## Mean nearest-neighbour distances for crystals of four elements

The table lists 12 crystals of four elements with their mean nearest-neighbour distances, calculated with SevenNet-0 in SevenNet. Unlike the other columns, the mean atomic mass is fixed by the formula.

```
crystal      structure  mean atomic mass (u)  mean nearest-neighbour distance (Å)
Mg2ZrHfO6        Fm-3m                 41.43                               2.2119
Al2BBiO6            C2                 36.97                               1.6431
Sr3Sc2ZrO9       P-3m1                 39.20                               2.2372
AlSbAsP           P3m1                 63.66                               2.5117
Zr2CuSbO6       P4/mmm                 46.37                               2.2193
HfSnPb2O6         P4/m                 80.76                               2.2056
La2Ti3CoO10      I-4m2                 40.02                               1.9925
Sr2CrHgS4       P4/mmm                 69.51                               2.5130
Al3GaIn2N6        P31m                 38.70                               1.9593
Si2GeSnO8           P1                 31.29                               1.6759
TiV2WO8             Pm                 38.47                               1.9201
Ba2LaAsO6        Fm-3m                 58.45                               2.1603
```

A tendency is seen for the mean nearest-neighbour distance to be larger in crystals whose mean atomic mass is higher. Ba2LaAsO6 and Sr3Sc2ZrO9 run against this. Ba2LaAsO6 has the higher mean atomic mass (58.45 u against 39.20 u), but its mean nearest-neighbour distance, 2.1603 Å, is smaller than the 2.2372 Å of Sr3Sc2ZrO9. Mean nearest-neighbour distance: maximum for Sr2CrHgS4 (2.5130 Å), minimum for Al2BBiO6 (1.6431 Å).